Results for crystals of the Cu3Au type: density, Poisson's ratio and transverse speed of sound

Below are density, Poisson's ratio and transverse speed of sound of 20 crystals of the Cu3Au type. All values come from rev-vdW-DF2 calculations run in CP2K.

```json
[
  {"crystal": "LaSn3", "density (g/cm³)": 7.090, "Poisson's ratio": 0.3069, "transverse speed of sound (km/s)": 1.810},
  {"crystal": "LuPd3", "density (g/cm³)": 12.319, "Poisson's ratio": 0.3096, "transverse speed of sound (km/s)": 2.318},
  {"crystal": "GaIr3", "density (g/cm³)": 18.598, "Poisson's ratio": 0.3611, "transverse speed of sound (km/s)": 2.162},
  {"crystal": "Pd3Pb", "density (g/cm³)": 12.557, "Poisson's ratio": 0.3429, "transverse speed of sound (km/s)": 1.910},
  {"crystal": "Cu3Pt", "density (g/cm³)": 12.373, "Poisson's ratio": 0.3524, "transverse speed of sound (km/s)": 2.131},
  {"crystal": "LuGa3", "density (g/cm³)": 8.695, "Poisson's ratio": 0.2660, "transverse speed of sound (km/s)": 2.103},
  {"crystal": "YPd3", "density (g/cm³)": 9.803, "Poisson's ratio": 0.3109, "transverse speed of sound (km/s)": 2.458},
  {"crystal": "LuAl3", "density (g/cm³)": 5.851, "Poisson's ratio": 0.1836, "transverse speed of sound (km/s)": 3.324},
  {"crystal": "ZrPd3", "density (g/cm³)": 10.603, "Poisson's ratio": 0.3008, "transverse speed of sound (km/s)": 2.831},
  {"crystal": "LaPb3", "density (g/cm³)": 10.074, "Poisson's ratio": 0.3253, "transverse speed of sound (km/s)": 1.352},
  {"crystal": "Al3Rh", "density (g/cm³)": 5.264, "Poisson's ratio": 0.3567, "transverse speed of sound (km/s)": 2.858},
  {"crystal": "InIr3", "density (g/cm³)": 18.301, "Poisson's ratio": 0.3456, "transverse speed of sound (km/s)": 2.204},
  {"crystal": "LaPd3", "density (g/cm³)": 10.088, "Poisson's ratio": 0.3162, "transverse speed of sound (km/s)": 2.199},
  {"crystal": "LaIn3", "density (g/cm³)": 7.338, "Poisson's ratio": 0.2686, "transverse speed of sound (km/s)": 1.974},
  {"crystal": "LuIn3", "density (g/cm³)": 8.980, "Poisson's ratio": 0.3123, "transverse speed of sound (km/s)": 1.648},
  {"crystal": "Ag3Au", "density (g/cm³)": 12.405, "Poisson's ratio": 0.3717, "transverse speed of sound (km/s)": 1.611},
  {"crystal": "TaPd3", "density (g/cm³)": 13.482, "Poisson's ratio": 0.3806, "transverse speed of sound (km/s)": 2.053},
  {"crystal": "AgPt3", "density (g/cm³)": 18.205, "Poisson's ratio": 0.3553, "transverse speed of sound (km/s)": 1.958},
  {"crystal": "Pd3Sn", "density (g/cm³)": 10.943, "Poisson's ratio": 0.3336, "transverse speed of sound (km/s)": 2.256},
  {"crystal": "Ag3Pt", "density (g/cm³)": 12.691, "Poisson's ratio": 0.3678, "transverse speed of sound (km/s)": 1.729}
]
```

The Poisson's ratio and the density tend to rise together, with some exceptions. The comparison between Al3Rh and LuPd3 breaks the pattern. The Poisson's ratio is 0.3567 for Al3Rh and 0.3096 for LuPd3, but the density of Al3Rh, 5.264 g/cm³, is lower than the 12.319 g/cm³ found for LuPd3. Ag3Au against InIr3 breaks the tendency too. The Poisson's ratio of Ag3Au is higher (0.3717 vs. 0.3456), but its density, 12.405 g/cm³, is lower than the 18.301 g/cm³ of InIr3. The density grows steadily down the group: LuAl3 5.851 g/cm³, LuGa3 8.695 g/cm³, LuIn3 8.980 g/cm³. Of all entries, GaIr3 has the highest density at 18.598 g/cm³, while Al3Rh has the lowest at 5.264 g/cm³.